Crystals of space group C2/m: band gap, volume per atom and density

Calculated band gap, volume per atom and density (method r2SCAN, code unnamed) are tabulated for 10 crystals of space group C2/m. The mean atomic mass is not a result of the calculations. It follows from the formula.

| crystal | band gap (eV) | volume per atom (Å³) | mean atomic mass (u) | density (g/cm³) |
|---|---|---|---|---|
| Bi | 0.0 | 35.4 | 208.98 | 9.8 |
| Pb | 0.0 | 32.4 | 207.20 | 10.6 |
| Te | 0.0 | 32.7 | 127.60 | 6.5 |
| In2Se3 | 0.5 | 27.0 | 93.31 | 5.7 |
| NbAs2 | 0.0 | 18.2 | 80.92 | 7.4 |
| AgO2 | 0.0 | 11.5 | 46.62 | 6.7 |
| Ga2O3 | 3.0 | 10.5 | 37.49 | 5.9 |
| P | 3.3 | 28.8 | 30.97 | 1.8 |
| NiO2 | 1.5 | 10.3 | 30.23 | 4.9 |
| Si | 0.4 | 21.0 | 28.09 | 2.2 |

Band gap and density mostly move in opposite directions in this set. Ga2O3 and Si do not follow this: Ga2O3 has the larger band gap (3.0 eV against 0.4 eV), but its density is higher (5.9 g/cm³ against 2.2 g/cm³). The density ranges from 1.8 g/cm³ for P to 10.6 g/cm³ for Pb.